Results for crystals of space group P4/nmm: densities of states near the Fermi level

The table lists densities of states near the Fermi level for 7 crystals of space group P4/nmm, calculated with RPBE in SIESTA. Relaxation of the structures was done earlier with PBEsol. Unlike the other columns, the mean atomic mass follows from the formula alone.

```
crystal	DOS within 0.2 eV of the Fermi level (states/eV per atom)	mean atomic mass (u)
Ta2Se	0.6	146.96
Mn2Sb	0.8	77.21
InAgSe2	0.3	95.16
NaZnSb	0.1	70.04
TiAg	0.4	77.87
YReSi	0.8	101.07
YFeSi	0.9	57.61
```

The highest density of states near the Fermi level belongs to YFeSi (0.9 states/eV per atom), the lowest to NaZnSb (0.1 states/eV per atom). Across these crystals, the mean atomic mass says little about the density of states near the Fermi level.